**Elastic constant C11, transverse speed of sound and density across crystals that contain niobium**

We calculate the elastic constant C11, transverse speed of sound and density of 6 crystals that contain niobium with CHGNet 0.3.0, using the chgnet package, and collect the results in the table below.

```
crystal,C11 (GPa),transverse speed of sound (km/s),density (g/cm³)
Li2NbVO6 (R3),143.74,3.31,4.028
NbCo3 (Cu3Au type),255.09,2.58,9.192
NbRh3 (Cu3Au type),278.09,2.11,11.167
NbAs (I4_1md),218.48,1.96,7.799
NbIr3 (Cu3Au type),299.02,1.52,18.253
NbRu3 (Cu3Au type),240.56,1.26,10.957
```

The elastic constant C11 ranges from 143.74 GPa for Li2NbVO6 to 299.02 GPa for NbIr3. The data show a broad trend in which the density is higher where the elastic constant C11 is higher. Compared with NbRu3, NbCo3 has a higher elastic constant C11 (255.09 GPa against 240.56 GPa) but a lower density (9.192 g/cm³ against 10.957 g/cm³), contrary to the trend. Along NbCo3 255.09 GPa, NbRh3 278.09 GPa, NbIr3 299.02 GPa, one element descends its group and the elastic constant C11 rises with each step.